## Longitudinal speed of sound and estimated Vickers hardness for a set of crystals of space group P3m1

PET-OMAD-S calculations in UPET gave the longitudinal speed of sound and estimated Vickers hardness listed here for 10 crystals of space group P3m1.

\begin{tabular}{lrr}
\hline
crystal & longitudinal speed of sound (km/s) & estimated Vickers hardness (GPa) \\
\hline
SiGe7 & 4.99 & 6 \\
AlGaPN & 6.77 & 7 \\
GaInBAs3 & 4.55 & 5 \\
Al2InAs2P & 5.19 & 5 \\
Ga3InB2P6 & 6.16 & 7 \\
AlIn3As4 & 4.18 & 4 \\
AlIn5Sb4P2 & 3.78 & 3 \\
Si2Ge3Sn & 4.81 & 5 \\
In4SbAs3 & 3.73 & 3 \\
AlB2N3 & 12.63 & 29 \\
\hline
\end{tabular}

AlB2N3 has the highest longitudinal speed of sound in the table, 12.63 km/s, and In4SbAs3 the lowest, 3.73 km/s. Broadly, estimated Vickers hardness and longitudinal speed of sound rise together, so a higher estimated Vickers hardness usually means a higher longitudinal speed of sound. SiGe7 goes against this: its estimated Vickers hardness is higher than that of Al2InAs2P (6 GPa against 5 GPa), yet its longitudinal speed of sound is lower (4.99 km/s against 5.19 km/s). The 3 crystals that contain boron average 7.78 km/s in longitudinal speed of sound, the others 4.78 km/s.